I ran WC calculations in SIESTA for 9 films that contain selenium, and the table collects their electron affinity and mean nearest-neighbour distance.

```
crystal,crystal structure,film,electron affinity (eV),mean nearest-neighbour distance (Å)
CdSe(10-10),wurtzite,7.5 Å,4.271,2.59
Mg2Zn2SeS3(11-20),P3m1,5.9 Å,2.991,2.36
Cd3Se2S(10-10),–,"11 Å, S at the surface",4.540,2.54
ZnCdTeSe(11-20),R3m,8.8 Å,3.837,2.53
PbSe(001),–,"9 Å, Pb at the surface",3.748,2.99
Cd3TeSe2(10-10),–,"11 Å, Te at the surface",4.207,2.65
Mg2PbSe3(001),–,"9 Å, Mg at the surface",4.708,2.86
SnPbSeS(11-20),R3m,12.6 Å,3.434,2.73
HfTiSeO3(001),–,"7 Å, Se at the surface",4.692,2.04
```

Knowing the electron affinity of a crystal here tells you little about its mean nearest-neighbour distance.